For 6 crystals of space group Pmmm that contain sulfur, the bulk modulus, lattice parameter b and lattice parameter a were calculated with LDA using CP2K, and the results are given below.

| crystal | bulk modulus (GPa) | b (Å) | a (Å) |
|---|---|---|---|
| Cd4TeSe2S | 73.69 | 5.679 | 3.9386 |
| Sn4TeSe2S | 58.33 | 5.974 | 4.1854 |
| Sn3PbTeSe2S | 58.17 | 5.991 | 4.2024 |
| Sn2Pb2TeSe2S | 57.73 | 6.029 | 4.2247 |
| SnPb3TeSe2S | 57.52 | 6.043 | 4.2412 |
| Pb4TeSe2S | 58.00 | 6.082 | 4.2568 |

At 4.2568 Å, the lattice parameter a of Pb4TeSe2S is the largest in the table. The smallest is that of Cd4TeSe2S, at 3.9386 Å. The lattice parameter a and the lattice parameter b put the crystals in identical order.